Below are the maximum shift of a host atom and outward shift of the neighbours of 15 point defects in crystals that contain tin. All values come from calculations with PBEsol in the unnamed code.

\begin{tabular}{lrrrr}
\hline
crystal & crystal structure & defect & max. shift of a host atom (Å) & mean outward shift of neighbours (Å) \\
\hline
BeSnAs2 & I-42d & As vacancy, cell of 31 atoms & 0.46 & 0.45 \\
TaSn2SeS5 & – & Se vacancy, sheet, cell of 35 atoms & 0.40 & 0.20 \\
Ge2SnN4 & P2\_1/m & Sn vacancy, cell of 27 atoms & 0.52 & 0.06 \\
PtSnSe4 & – & Pt vacancy, sheet, cell of 35 atoms & 0.34 & 0.05 \\
SnPb6Se6S & R3m & Pb vacancy (site 3 of 6), cell of 41 atoms & 0.13 & 0.05 \\
Cd6SnO8 & Fm-3m & O vacancy (5-fold site), cell of 29 atoms & 0.05 & 0.01 \\
ZrHf2Sn3N8 & P1 & Zr-on-Sn antisite (site 2 of 3), cell of 28 atoms & 0.05 & 0.00 \\
Ca3SnSe4 & Pmmm & Ca-on-Sn antisite, cell of 32 atoms & 0.03 & -0.03 \\
NiCuPd4Sn2 & Pmmm & Sn vacancy, cell of 31 atoms & 0.17 & -0.04 \\
SiGeSn2O8 & P2/m & Si-on-Ge antisite, cell of 48 atoms & 0.09 & -0.08 \\
Li2SnN2 & P-3m1 & Li vacancy, cell of 44 atoms & 0.29 & -0.08 \\
Cu4SnP10 & R3m & P vacancy (site 4 of 4), cell of 29 atoms & 0.40 & -0.10 \\
Si5Sn2 & R3m & Si-on-Sn antisite (site 1 of 4), cell of 42 atoms & 0.18 & -0.18 \\
CuAgHgSnTe4 & I-4 & Hg vacancy, cell of 31 atoms & 0.28 & -0.26 \\
Si6Ge3Sn & R3m & Si vacancy (site 5 of 6), cell of 29 atoms & 2.03 & -0.54 \\
\hline
\end{tabular}

At 2.03 Å, the maximum shift of a host atom of the Si vacancy in Si6Ge3Sn is the largest in the set. That of the Ca-on-Sn antisite in Ca3SnSe4, 0.03 Å, is the smallest. No clear link between the maximum shift of a host atom and the outward shift of the neighbours appears among these crystals. Averaged over the 3 crystals that contain germanium, the maximum shift of a host atom comes to 0.88 Å. For the others the mean is 0.23 Å.